**Table of volume per atom and density for crystals of three elements**

Using VASP with r2SCAN+rVV10, we computed the volume per atom and density of 18 crystals of three elements. The results are listed in the table.

\begin{tabular}{lrrr}
\hline
crystal & structure & volume per atom (Å³) & density (g/cm³) \\
\hline
AlBP2 & P-6m2 & 21.36 & 1.94 \\
LiMgP & half-Heusler & 17.75 & 1.94 \\
K2HF & P4/mmm & 19.70 & 2.07 \\
AlBP2 & P-4m2 & 15.76 & 2.63 \\
VBC2 & P6\_3mc & 8.98 & 3.97 \\
Na2LiPb & F-43m & 24.85 & 4.35 \\
ZrMo2S6 & Cm & 19.30 & 4.54 \\
Al4InSb5 & R3m & 30.35 & 4.55 \\
NbSi2C3 & P3m1 & 10.89 & 4.70 \\
Ga2AsP & Pmn2\_1 & 21.27 & 4.79 \\
LuSc3N4 & P-43m & 15.00 & 5.06 \\
Sc3PbB & Pm-3m & 20.37 & 5.75 \\
NbWS4 & C2/m & 18.86 & 5.94 \\
GePbSe2 & P4mm & 26.25 & 6.92 \\
W3MoS8 & Imm2 & 18.06 & 6.93 \\
CdCuO2 & P4/nmm & 12.46 & 6.93 \\
HfGeTe4 & Cmc2\_1 & 29.73 & 7.09 \\
GaInN2 & P4/mmm & 11.16 & 7.90 \\
\hline
\end{tabular}

Although the density of GePbSe2 (6.92 g/cm³) was very close to that of CdCuO2 (6.93 g/cm³), the volume per atom was clearly different: 26.25 Å³ for GePbSe2 and 12.46 Å³ for CdCuO2. Within this set of crystals, density and volume per atom showed no clear connection. Density equals the mean atomic mass divided by the volume per atom. When the mass was taken in u and the volume in Å³, a factor of 1.6605 converted the result to g/cm³.